### Maximum zone-centre phonon frequency without LO shift and elastic constant C13 for a set of crystals of space group R3m

All maximum zone-centre phonon frequency without LO shift and elastic constant C13 values in the following table come from PET-OMat-S calculations in UPET 0.3.1. The table covers 9 crystals of space group R3m.

```
crystal   max. phonon at Γ, no LO shift (cm⁻¹)  C13 (GPa)
ZnPbS2                                  293.11      19.10
NaCrSeS                                 299.53      28.87
ScGe3B3                                 977.63      39.69
Si7Ge3                                  480.49      31.10
Y3AlInN5                                599.39      83.86
HfTaSiC                                 626.76     136.80
BaZrPCl                                 321.12      31.19
ZnGeAsP                                 315.56      31.42
Co7W3Mo3                                370.89     129.19
```

Crystals with a higher maximum zone-centre phonon frequency without LO shift mostly have a higher elastic constant C13 as well. Not every pair fits. The elastic constant C13 of ScGe3B3 is lower than that of Co7W3Mo3 (39.69 GPa against 129.19 GPa), although the maximum zone-centre phonon frequency without LO shift of ScGe3B3 is higher (977.63 cm⁻¹ against 370.89 cm⁻¹). I also find an exception in Si7Ge3 and ZnGeAsP. With a higher maximum zone-centre phonon frequency without LO shift than ZnGeAsP (480.49 cm⁻¹ versus 315.56 cm⁻¹), Si7Ge3 still has a lower elastic constant C13, 31.10 GPa versus 31.42 GPa. The highest maximum zone-centre phonon frequency without LO shift in the table belongs to ScGe3B3 (977.63 cm⁻¹), the lowest to ZnPbS2 (293.11 cm⁻¹).